**Calculated values: band gap and mean nearest-neighbour distance of crystals that contain silicon**

Calculations with PBEsol, performed in ABINIT 10.8.3, provide the band gap and mean nearest-neighbour distance of the 17 crystals that contain silicon shown below.

| crystal | structure | band gap (eV) | mean nearest-neighbour distance (Å) |
|---|---|---|---|
| HfNiSi | half-Heusler | 0.721 | 2.48 |
| CoSi | zinc blende | 0.000 | 2.18 |
| HfTiSi2O8 | I-4m2 | 2.700 | 1.70 |
| Si2GeSnO8 | Immm | 2.452 | 1.82 |
| NbSiC2 | R3m | 0.000 | 1.95 |
| Si5Ge3 | P-43m | 0.381 | 2.37 |
| SiGeO4 | P-42_1m | 3.028 | 1.79 |
| Si2GeSn | P3m1 | 0.000 | 2.45 |
| HfSiO4 | Cmmm | 1.850 | 1.85 |
| HfWSi | Pnma | 0.000 | 2.57 |
| Mo2SiC | P-6m2 | 0.000 | 2.28 |
| TiSi | Cmmm | 0.000 | 2.62 |
| SiGe2SnO8 | Imm2 | 1.766 | 1.85 |
| SnSiO4 | Cmmm | 2.058 | 1.84 |
| Ti2VSi3 | Amm2 | 0.000 | 2.58 |
| RuSi | P2_13 | 0.234 | 2.38 |
| HfSi2SnO8 | I-4m2 | 2.859 | 1.71 |

Crystals with a larger band gap generally have a smaller mean nearest-neighbour distance. Compared with NbSiC2, HfNiSi has a larger band gap (0.721 eV versus 0.000 eV) but a larger mean nearest-neighbour distance (2.48 Å versus 1.95 Å), contrary to the general pattern.

RuSi likewise departs from the trend. Its band gap (0.234 eV) is larger than that of CoSi (0.000 eV), while its mean nearest-neighbour distance, at 2.38 Å, is larger than the 2.18 Å of CoSi. Taken as a group, the 7 crystals that contain oxygen average 2.388 eV in band gap. The others average 0.134 eV.